Calculated elastic constant C11, elastic constant C13 and density, crystals of space group P4/mmm

Below are 8 crystals of space group P4/mmm with their elastic constant C11, elastic constant C13 and density. All values are calculated: PBEsol, run in VASP 6.6.1.

| crystal | C11 (GPa) | C13 (GPa) | density (g/cm³) |
|---|---|---|---|
| ScPb2SbO6 | 264.7 | 92.42 | 8.45 |
| VPt | 583.6 | 167.18 | 14.84 |
| TaAl5CuMo | 229.0 | 73.46 | 6.62 |
| CsBe4P3 | 153.8 | 25.63 | 3.28 |
| ZrAlC2 | 363.7 | 115.18 | 5.13 |
| GaPt5P | 324.9 | 179.30 | 17.16 |
| SrMgSe2 | 93.2 | 20.24 | 4.36 |
| ZrHfPb2O6 | 286.5 | 92.23 | 9.23 |

The elastic constant C13 and the density tend to rise together in this table. One exception: ZrAlC2 has a higher elastic constant C13 than ZrHfPb2O6, 115.18 GPa against 92.23 GPa, but its density is lower, 5.13 g/cm³ against 9.23 g/cm³.

Calculations of this kind do not show whether all of these crystals can be made. Some exist only on paper.